**Calculated mean nearest-neighbour distance and surface energy of films with (110) faces**

Below are calculated values of mean nearest-neighbour distance and surface energy for 9 films with (110) faces. The calculations used MACE-MPA-0 in MACE.

| crystal | crystal structure | film | mean nearest-neighbour distance (Å) | surface energy (J/m²) |
|---|---|---|---|---|
| ThSi2(110) | I4_1/amd | 7.2 Å | 2.62 | 1.01 |
| CrB(110) | I4_1/amd | 4.1 Å | 1.92 | 3.09 |
| Hf3AlN(110) | Cmcm | 9.5 Å | 2.30 | 2.03 |
| ZrTaC2(110) | P4/mmm | 9.1 Å | 2.22 | 1.94 |
| InRh(110) | CsCl type | 6.8 Å | 2.76 | 1.13 |
| AgSe(110) | zinc blende | 10.5 Å | 2.56 | 0.17 |
| HgTe(110) | zinc blende | 11.5 Å | 2.83 | 0.10 |
| GaCo(110) | CsCl type | 6.1 Å | 2.47 | 1.48 |
| CdS(110) | zinc blende | 6.3 Å | 2.52 | 0.38 |

The mean nearest-neighbour distance tends to fall as the surface energy rises. Some crystals do not follow this. InRh(110) and AgSe(110) do not fit the tendency. The surface energy is 1.13 J/m² for InRh(110) and 0.17 J/m² for AgSe(110). The mean nearest-neighbour distance is 2.76 Å for InRh(110) and 2.56 Å for AgSe(110), so the mean nearest-neighbour distance of InRh(110) is larger. The surface energy ranges from 0.10 J/m² for HgTe(110) to 3.09 J/m² for CrB(110).